A look at ionisation energy and minimum direct gap in films that contain germanium

Here 9 films that contain germanium are set side by side by their ionisation energy and minimum direct gap. Every value was computed with HSE06@PBE using GPAW. Before these calculations, the crystal structures had been relaxed with a different method, LDA.

| crystal | crystal structure | film | ionisation energy (eV) | minimum direct gap (eV) |
|---|---|---|---|---|
| GeSnS2(010) | Cm | 5.8 Å | 4.305 | 0.80 |
| GeO2(0001) | P3_221 | 7.5 Å | 9.555 | 4.80 |
| Cs2GeCl6(111) | Fm-3m | 17.1 Å | 7.497 | 3.49 |
| GeSnTe2(010) | Cm | 6.4 Å | 4.597 | 0.77 |
| SiGe4(100) | C2/m | 5.7 Å, H-capped | 5.359 | 2.47 |
| ZnGeN2(100) | Pna2_1 | 10.8 Å | 6.390 | 2.38 |
| SiGe3(11-20) | R3m | 11.8 Å, H-capped | 4.685 | 1.50 |
| SiGeN2O(100) | P2_1 | 14.3 Å | 7.728 | 4.84 |
| Zn2GeS4(101) | I-42m | 14.0 Å | 6.988 | 3.68 |

As a rule, crystals with a higher ionisation energy here also have a larger minimum direct gap, though the pattern is not without exceptions. Not every crystal follows suit. Although GeO2(0001) exceeds SiGeN2O(100) in ionisation energy, with 9.555 eV against 7.728 eV, its minimum direct gap of 4.80 eV is smaller than that of SiGeN2O(100), which is 4.84 eV. At one end of the range stands SiGeN2O(100), whose minimum direct gap of 4.84 eV is the largest here. At the other end is GeSnTe2(010), with 0.77 eV.